# The transverse speed of sound and elastic constant C13 of crystals of space group P6/mmm as calculated

For 13 crystals of space group P6/mmm, the following table gives the transverse speed of sound and elastic constant C13. These values come from calculations with PBEsol, carried out in Quantum ESPRESSO.

```
crystal   transverse speed of sound (km/s)  C13 (GPa)
LaAl3Ag2                              2.96         59
Mg3TiB8                               6.92         62
LiZn2                                 2.49         16
NaZn2                                 2.18         25
LaRu3B2                               3.29        148
LaGa2                                 2.91         40
HfB2                                  4.75        132
YB2                                   5.58         86
InNi                                  2.59         62
ZrB2                                  6.27        129
CaCu5                                 2.63         82
WSe3                                  2.39         18
WO3                                   4.27         32
```

- Crystals with a higher transverse speed of sound tend to have a higher elastic constant C13 as well, although this is a tendency rather than a strict rule.
- Mg3TiB8 and LaRu3B2 run against this tendency. Mg3TiB8 has the higher transverse speed of sound (6.92 km/s against 3.29 km/s), while its elastic constant C13 of 62 GPa is lower than the 148 GPa of LaRu3B2.
- A further exception is WO3: its transverse speed of sound of 4.27 km/s is higher than the 2.63 km/s of CaCu5, yet its elastic constant C13, 32 GPa, is lower than that of CaCu5, 82 GPa.
- The transverse speed of sound ranges from 2.18 km/s for NaZn2 up to 6.92 km/s for Mg3TiB8, so these two crystals mark the lowest and the highest transverse speed of sound in the table.
- If we separate out the 5 crystals that contain boron, their mean transverse speed of sound is 5.36 km/s, while the others average 2.80 km/s.